Calculated degree of spin polarisation near the Fermi level and density of states near the Fermi level of crystals of three elements

Listed here are 10 crystals of three elements together with their degree of spin polarisation near the Fermi level and density of states near the Fermi level. The calculations used PBE as implemented in Quantum ESPRESSO. The crystal structures were relaxed beforehand with PBEsol. Only the mean atomic mass is not calculated. It is fixed by the formula.

| crystal | structure | degree of spin polarisation (%) | mean atomic mass (u) | DOS within 0.2 eV of the Fermi level (states/eV per atom) |
|---|---|---|---|---|
| VCrO4 | Cmmm | 96.3 | 27.82 | 0.34 |
| TiAl3N4 | Pm | 84.7 | 23.11 | 0.33 |
| Sr2VO4 | I4/mmm | 82.7 | 41.45 | 0.32 |
| FeNi4Pt | P3m1 | 74.3 | 80.95 | 1.38 |
| Co2NiAg | R3m | 66.0 | 71.11 | 0.92 |
| Cd2Co3O5 | I-4m2 | 63.9 | 48.16 | 0.62 |
| BiFeO3 | R3c | 56.7 | 62.56 | 0.59 |
| Co5Si3Ge2 | P4/mmm | 24.9 | 52.42 | 0.61 |
| NbMnC | I-4m2 | 24.1 | 53.29 | 0.63 |
| YVO3 | cubic perovskite | 22.9 | 37.57 | 0.54 |

- The highest density of states near the Fermi level in the table belongs to FeNi4Pt, at 1.38 states/eV per atom, and the lowest to Sr2VO4, at 0.32 states/eV per atom.
- Crystals with a higher density of states near the Fermi level mostly have a higher mean atomic mass as well.
- The trend does not hold for VCrO4 and Sr2VO4. Although the density of states near the Fermi level of VCrO4 is higher (0.34 states/eV per atom versus 0.32 states/eV per atom), its mean atomic mass is lower (27.82 u versus 41.45 u).
- For the 3 entries that contain vanadium, the mean density of states near the Fermi level comes to 0.40 states/eV per atom, while the rest come to 0.73 states/eV per atom.